**Calculated band gaps for crystals that contain oxygen**

VASP calculations at the revTPSS level provide the band gaps listed here for 8 crystals that contain oxygen. Relaxation of the structures had been done with PBE in advance. The column for mean atomic mass is derived from the formula alone.

```
crystal                    mean atomic mass (u)  band gap (eV)
Ga2O3 (R-3c)                               37.5          2.404
ZnCdO2 (P3m1)                              52.4          0.000
MgZnO2 (P-4m2)                             30.4          1.830
SrSnO3 (I4/mcm)                            50.9          1.722
PbTiO3 (cubic perovskite)                  60.6          1.667
Ba2NbBiO6 (P4/mmm)                         67.3          0.000
Ba3Sr3Pb2O2 (P-4m2)                       112.1          0.000
BaCu2PbO4 (Amm2)                           67.0          0.000
```

The 3 crystals that contain barium have a mean band gap of 0.000 eV, the others one of 1.525 eV. Where the band gap is larger, the mean atomic mass tends to be lower. Against the tendency, Ga2O3 has a larger band gap than MgZnO2 (2.404 eV against 1.830 eV) and still a mean atomic mass that is higher, 37.5 u against 30.4 u.